Results for crystals of space group P4/mmm: lattice parameter a and minimum direct gap

Calculated values of lattice parameter a and minimum direct gap are reported here for 9 crystals of space group P4/mmm. All calculations used PBE+rVV10L as implemented in VASP.

```
crystal	a (Å)	minimum direct gap (eV)
KLaHf2O6	4.0969	3.67
Ba3ZrHf2O9	4.1992	3.51
KHf2BiO6	4.1077	2.75
Ba3Hf2SnO9	4.1888	2.71
KScHf2O6	4.0423	2.12
TiSnPb2O6	4.0370	1.82
Ba2TaGaO6	4.0503	1.70
HfTiPb2O6	4.0607	1.63
LiGaO2	2.9892	0.90
```

Of all entries, KLaHf2O6 shows the largest minimum direct gap (3.67 eV) and LiGaO2 the smallest (0.90 eV). Lattice parameter a and minimum direct gap tend to move together here. Crystals with a larger lattice parameter a mostly show a larger minimum direct gap.

The tendency does not hold for Ba3Hf2SnO9 compared with KLaHf2O6. With lattice parameter a values of 4.1888 Å and 4.0969 Å, their minimum direct gaps are 2.71 eV and 3.67 eV, so the minimum direct gap of Ba3Hf2SnO9 is smaller. Separating the 6 crystals that contain hafnium from the others gives mean minimum direct gaps of 2.73 eV and 1.47 eV, respectively.